The table below gives the Debye temperature and Poisson's ratio of 7 crystals of space group Cm that contain sulfur, calculated with PBEsol in VASP.

| crystal | elastic Debye temperature (K) | Poisson's ratio |
|---|---|---|
| Mg2Zn4Te3S3 | 249.4 | 0.33 |
| Cd2SeS | 195.2 | 0.37 |
| Zn2CdHgS4 | 247.4 | 0.35 |
| Cd2TeS | 176.4 | 0.37 |
| Zn3Al3As2PS3 | 386.8 | 0.28 |
| Na2In2Se3S | 268.8 | 0.25 |
| ZnIn2SeS3 | 250.2 | 0.28 |

- For the 3 crystals that contain cadmium, the Poisson's ratio averages 0.36. The remaining entries average 0.29.
- Where the Debye temperature is higher, the Poisson's ratio is generally lower.
- The tendency does not hold for Zn3Al3As2PS3 and Na2In2Se3S. Here the crystal with the higher Debye temperature, Zn3Al3As2PS3 (386.8 K against 268.8 K), has the higher Poisson's ratio (0.28 against 0.25).